## Crystals of space group Cc: band gap, density and mean nearest-neighbour distance

The table lists band gap, density and mean nearest-neighbour distance for 8 crystals of space group Cc, calculated with PBEsol in Quantum ESPRESSO. The mean atomic mass is not calculated but follows from the formula.

```
crystal   mean atomic mass (u)  band gap (eV)  density (g/cm³)  mean nearest-neighbour distance (Å)
Al2S3                       30          2.812            2.346                                 2.23
Ba2TiOF6                    45          3.971            4.942                                 2.16
SiO2                        20          5.621            2.167                                 1.62
In2S3                       65          1.528            4.272                                 2.46
SiGeSb2O                    72          0.000            5.031                                 2.08
Ga2S3                       47          1.764            3.687                                 2.25
BaB2S4                      41          2.524            3.288                                 2.03
PNO                         20          4.993            2.653                                 1.58
```

Where the mean atomic mass is higher, the band gap is mostly smaller. Compared with Al2S3, Ba2TiOF6 has the higher mean atomic mass (45 u against 30 u), yet its band gap of 3.971 eV is larger than the 2.812 eV of Al2S3. At 5.621 eV, the band gap of SiO2 is the largest band gap in the table. At 0.000 eV, that of SiGeSb2O is the smallest band gap.